Here you find 8 crystals of space group Pm-3m. For each of them, the volume per atom, longitudinal speed of sound, Debye temperature and Young's modulus were calculated with PBE in VASP 6.6.1, and the table shows the results.

| crystal | volume per atom (Å³) | longitudinal speed of sound (km/s) | elastic Debye temperature (K) | Young's modulus (GPa) |
|---|---|---|---|---|
| Sc3AlC | 18.37 | 8.2 | 641 | 196.40 |
| K8Se3S | 37.76 | 3.6 | 200 | 22.16 |
| Sc4SeN3 | 13.86 | 8.1 | 673 | 262.40 |
| Zr4C3N | 12.83 | 8.3 | 713 | 415.73 |
| Ti3TlN | 14.94 | 5.0 | 292 | 102.35 |
| Ce3ZrO8 | 12.97 | 6.5 | 472 | 199.61 |
| TiGa3N4 | 9.96 | 7.3 | 618 | 268.24 |
| Eu3GaO | 24.27 | 3.4 | 218 | 68.29 |

If you compare the volume per atom and the Young's modulus column, you will see that a larger volume per atom mostly goes with a lower Young's modulus. Not every pair fits. Take Sc3AlC (volume per atom 18.37 Å³, Young's modulus 196.40 GPa) and Ti3TlN (volume per atom 14.94 Å³, Young's modulus 102.35 GPa): Sc3AlC has the larger volume per atom, yet its Young's modulus is higher. Zr4C3N (volume per atom 12.83 Å³, Young's modulus 415.73 GPa) and Ce3ZrO8 (volume per atom 12.97 Å³, Young's modulus 199.61 GPa) show that two crystals with nearly equal volume per atom can differ clearly in Young's modulus.